## The mean nearest-neighbour distance, minimum direct gap and density of crystals of space group I4/mmm as calculated

The mean nearest-neighbour distance, minimum direct gap and density shown in the table for 13 crystals of space group I4/mmm are not measured but computed, using r2SCAN as implemented in VASP 6.6.1.

<table>
<tr><th>crystal</th><th>mean nearest-neighbour distance (Å)</th><th>minimum direct gap (eV)</th><th>density (g/cm³)</th></tr>
<tr><td>Rb5Sr2Bi3</td><td>3.70</td><td>0.237</td><td>4.284</td></tr>
<tr><td>K5Sr2Bi3</td><td>3.60</td><td>0.430</td><td>3.777</td></tr>
<tr><td>Na5Sr2Bi3</td><td>3.34</td><td>0.570</td><td>4.358</td></tr>
<tr><td>BaMg2Sb2</td><td>3.06</td><td>1.011</td><td>4.605</td></tr>
<tr><td>SnPb2S3</td><td>2.92</td><td>0.170</td><td>6.698</td></tr>
<tr><td>Cs2GeSnBr2Cl4</td><td>2.92</td><td>0.679</td><td>3.776</td></tr>
<tr><td>BaMg2P2</td><td>2.77</td><td>1.642</td><td>3.425</td></tr>
<tr><td>Ca2HfSe4</td><td>2.64</td><td>0.668</td><td>4.885</td></tr>
<tr><td>Na3ScCl4F2</td><td>2.35</td><td>5.000</td><td>1.637</td></tr>
<tr><td>Ba2GaInO4F2</td><td>2.18</td><td>1.842</td><td>6.629</td></tr>
<tr><td>ZrPb2O4</td><td>2.17</td><td>2.267</td><td>8.579</td></tr>
<tr><td>Mg2ZnO3</td><td>2.10</td><td>4.200</td><td>4.756</td></tr>
<tr><td>Ca2ZrO4</td><td>2.09</td><td>3.957</td><td>3.870</td></tr>
</table>

Na3ScCl4F2 stands out with a minimum direct gap of 5.000 eV, the largest in the table, while the minimum direct gap of SnPb2S3, at 0.170 eV, is the smallest. On the whole, the minimum direct gap and the mean nearest-neighbour distance move in opposite directions: where the minimum direct gap is larger, the mean nearest-neighbour distance is mostly smaller, with some exceptions. Na5Sr2Bi3 and SnPb2S3 run against this tendency. Na5Sr2Bi3 has the larger minimum direct gap (0.570 eV against 0.170 eV), while its mean nearest-neighbour distance of 3.34 Å is larger than the 2.92 Å of SnPb2S3. A further exception is BaMg2Sb2: its minimum direct gap of 1.011 eV is larger than the 0.668 eV of Ca2HfSe4, yet its mean nearest-neighbour distance, 3.06 Å, is larger than that of Ca2HfSe4, 2.64 Å. Along Na5Sr2Bi3 0.570 eV, K5Sr2Bi3 0.430 eV, Rb5Sr2Bi3 0.237 eV, where only one element changes down its group, the minimum direct gap decreases from each crystal to the next. The 4 crystals that contain oxygen have a mean minimum direct gap of 3.067 eV, compared with 1.156 eV for the remaining ones.